Crystals that contain nitrogen: shear modulus and transverse speed of sound

For 13 crystals that contain nitrogen we calculated the shear modulus and transverse speed of sound with MACE-MPA-0, running MACE, and the results are summarised below.

\begin{tabular}{lrrr}
\hline
crystal & structure & shear modulus (GPa) & transverse speed of sound (km/s) \\
\hline
Mg2Sc6N & Fm-3m & 26.0 & 3.02 \\
In6P5N & P31m & 27.9 & 2.39 \\
Si3Pb3N8 & P-6 & 34.1 & 2.25 \\
Al3B3Sb2PN3 & P31m & 44.5 & 3.22 \\
YAl2GaN4 & Pm & 55.7 & 3.56 \\
Ge3N2O3 & Cmc2\_1 & 68.1 & 3.55 \\
AlIn4N5 & R-3m & 97.7 & 3.57 \\
ZrHfTi2Mo2N6 & Pm & 98.9 & 3.46 \\
Ti5NbC2N2 & C2 & 107.1 & 4.44 \\
ZrTi2N3 & C2/m & 124.3 & 4.55 \\
Hf3CN2 & P-3m1 & 163.8 & 3.49 \\
HfNb5N6 & P-6m2 & 180.8 & 4.44 \\
WMoN2 & P-3m1 & 221.3 & 4.15 \\
\hline
\end{tabular}

The transverse speed of sound generally follows the shear modulus: where one is higher, the other is usually higher. One exception is ZrHfTi2Mo2N6, whose shear modulus of 98.9 GPa is higher than the 55.7 GPa of YAl2GaN4, whilst its transverse speed of sound, 3.46 km/s, is lower than 3.56 km/s. The mean transverse speed of sound is 4.15 km/s for the 3 crystals that contain titanium and 3.36 km/s for the others. Of these crystals, ZrTi2N3 has the highest transverse speed of sound, at 4.55 km/s, whilst Si3Pb3N8 has the lowest transverse speed of sound, at 2.25 km/s.